### Worked example: the surface energy and mean nearest-neighbour distance of films that contain carbon

Here we look at 16 films that contain carbon. Their surface energy and mean nearest-neighbour distance, as listed below, are results of calculations with MACE-MPA-0, performed in MACE.

```
crystal,crystal structure,film,surface energy (J/m²),mean nearest-neighbour distance (Å)
Tl2CO(11-20),P3m1,5.8 Å,0.57,2.2307
SiPbC2(11-20),R3m,8.5 Å,0.73,1.9661
Si3C(11-20),R3m,10.0 Å,0.88,2.0036
TaSiC2(10-10),P6_3mc,11.1 Å,1.41,1.9221
VGaC2(10-10),P6_3mc,8.6 Å,1.46,1.8877
NbMnC2(10-10),P6_3/mmc,4.9 Å,1.56,2.0341
Ti3CN2(010),Immm,6.3 Å,1.74,2.0796
HfTa2V2C5(010),Imm2,8.8 Å,1.78,2.1172
HfTiC(100),Cmmm,3.5 Å,2.00,2.1429
NbC(10-10),NiAs type,8.0 Å,2.32,2.1962
HfMoC(11-20),P3m1,6.3 Å,2.48,2.0947
Nb4C3(11-20),R3m,7.8 Å,2.61,2.1223
ZrTa3C4(010),P2_1/m,6.4 Å,2.86,2.1218
CrC(11-20),WC type,6.7 Å,2.88,1.9645
TiTaC2(10-10),R-3m,3.6 Å,2.91,2.0727
MoC(11-20),WC type,4.3 Å,3.13,2.0935
```

For the crystals listed, mean nearest-neighbour distance and surface energy appear to be unrelated. The surface energy ranges from 0.57 J/m² for Tl2CO(11-20) to 3.13 J/m² for MoC(11-20).